Calculated density and lattice parameter a of crystals of space group P6/mmm that contain cadmium

Calculations with PBEsol in GPAW were carried out for 8 crystals of space group P6/mmm that contain cadmium, and the resulting density and lattice parameter a are tabulated below. It should be kept in mind that the mean atomic mass depends only on the formula and is not a computed result.

| crystal | mean atomic mass (u) | density (g/cm³) | a (Å) |
|---|---|---|---|
| CdHg2 | 171.20 | 12.45 | 5.148 |
| LiCdC12 | 18.82 | 2.59 | 4.284 |
| CdAgC12 | 26.03 | 3.03 | 4.254 |
| MgCdC12 | 20.06 | 2.82 | 4.312 |
| CaCd2 | 88.30 | 5.94 | 4.912 |
| NaCdC12 | 19.97 | 2.59 | 4.287 |
| Cd | 112.41 | 8.77 | 4.975 |
| Zn2Cd | 81.06 | 8.00 | 4.357 |

Of the crystals listed, CdHg2 has the largest lattice parameter a (5.148 Å), while CdAgC12 has the smallest lattice parameter a (4.254 Å). As a rule, though not without exceptions, the lattice parameter a is larger for those crystals whose mean atomic mass is higher. An exception to this is found in CdAgC12 and NaCdC12. The mean atomic mass of CdAgC12 is higher (26.03 u against 19.97 u), yet its lattice parameter a is smaller, at 4.254 Å compared with 4.287 Å. The 4 crystals that contain carbon have a mean lattice parameter a of 4.284 Å, whereas the mean for the others is 4.848 Å.